We calculated the effective electron mass and volume per atom of 10 crystals that contain indium with LDA, using CP2K 2026.2. The results are shown in the table below. The column with the mean atomic mass is different from the others, because it depends only on the formula and not on any calculation.

\begin{tabular}{lrrr}
\hline
crystal & electron mass (mₑ) & volume per atom (Å³) & mean atomic mass (u) \\
\hline
ScAl2InO6 (P-3m1) & 0.47 & 10.356 & 31.0 \\
Al2InP3 (I-4m2) & 0.32 & 21.505 & 43.6 \\
ScAl6Ga3In2P12 (P1) & 0.27 & 21.077 & 42.4 \\
AlGa3In2N6 (Cm) & 0.15 & 12.310 & 45.8 \\
Y2InN3 (Pmmm) & 0.13 & 13.479 & 55.8 \\
AlGaIn2P4 (Pm) & 0.12 & 22.309 & 56.3 \\
AlGa3In2AsP5 (P1) & 0.10 & 21.753 & 58.0 \\
AlIn2N3 (P3m1) & 0.08 & 13.537 & 49.8 \\
Ga6In2TeSe7 (P3m1) & 0.07 & 25.524 & 83.0 \\
GaIn3Se3S (P3m1) & 0.07 & 26.168 & 85.4 \\
\hline
\end{tabular}

- Comparing any two crystals in the table, the one with the higher mean atomic mass will usually have the smaller effective electron mass. This is a general pattern rather than a rule without exceptions.
- One exception is given by AlGaIn2P4 and AlIn2N3, with values of mean atomic mass of 56.3 u and 49.8 u and values of effective electron mass of 0.12 mₑ and 0.08 mₑ. Here the crystal with the higher mean atomic mass, AlGaIn2P4, has the larger effective electron mass.
- Taking the mean effective electron mass over the 7 crystals that contain aluminium gives 0.22 mₑ. For the remaining crystals, the mean is 0.09 mₑ.

Measured volumes are usually slightly larger than those from LDA, so the densities from LDA tend to be slightly too high. Calculations of this kind do not tell us whether all of these crystals can actually be made. Some of them exist only on paper.